Listed: band gap, effective electron mass and mean nearest-neighbour distance of 9 crystals that contain zinc, computed with PBE in VASP 6.6.1.

| crystal | structure | band gap (eV) | electron mass (mₑ) | mean nearest-neighbour distance (Å) |
|---|---|---|---|---|
| Zn6CdO7 | Imm2 | 0.392 | 0.08 | 2.0175 |
| Na2MnZnAs2 | P-4m2 | 0.447 | 0.19 | 2.7475 |
| CaZn2TeS2 | Imm2 | 0.645 | 0.20 | 2.5006 |
| ZnCdSn2O4 | Pm | 0.697 | 0.52 | 2.1104 |
| ZnAlTlO4 | R3m | 0.838 | 0.20 | 1.9802 |
| Mg2ZnHgTe4 | I-4 | 1.125 | 0.11 | 2.7445 |
| ZnAl6SnN8 | Pm | 2.240 | 0.26 | 1.9134 |
| La2Zr3ZnO10 | I-4m2 | 2.661 | 0.62 | 2.1076 |
| MgZnSiGeN4 | P1 | 2.788 | 0.27 | 1.8641 |

A tendency is seen: as the effective electron mass rises, the band gap mostly rises with it. Compare CaZn2TeS2 (effective electron mass 0.20 mₑ, band gap 0.645 eV) with Mg2ZnHgTe4 (effective electron mass 0.11 mₑ, band gap 1.125 eV). CaZn2TeS2 has the larger effective electron mass, yet the smaller band gap.